This table reports calculated formation energy and band gap for 11 crystals of space group Cm that contain oxygen. The calculations were made with PBEsol in VASP 6.6.1.

| crystal | formation energy (eV/atom) | band gap (eV) |
|---|---|---|
| Ba3SrCu4O8 | −1.759 | 0.00 |
| Mg3Zn2HgO6 | −1.877 | 0.77 |
| SnSiO3 | −2.034 | 0.00 |
| Sc2Al3InCu3O12 | −2.254 | 0.00 |
| La4SeS3O4 | −2.712 | 1.00 |
| Lu2TaAsO8 | −2.727 | 2.78 |
| Sr4MgTi3O10 | −2.966 | 0.00 |
| LaYSc3BiO9 | −3.130 | 3.17 |
| ZrTi3O8 | −3.230 | 2.26 |
| Lu2ScNbO7 | −3.343 | 4.01 |
| La2ScAlO6 | −3.390 | 3.10 |

Crystals with a higher formation energy mostly have a smaller band gap. The tendency does not hold for Mg3Zn2HgO6 and Sr4MgTi3O10. The formation energy is −1.877 eV/atom for Mg3Zn2HgO6 and −2.966 eV/atom for Sr4MgTi3O10, so it is higher for Mg3Zn2HgO6, whereas the band gap of Mg3Zn2HgO6 (0.77 eV) is larger than that of Sr4MgTi3O10 (0.00 eV). La4SeS3O4 and Lu2TaAsO8 have nearly the same formation energy (−2.712 eV/atom and −2.727 eV/atom), yet their band gaps differ clearly: 1.00 eV against 2.78 eV.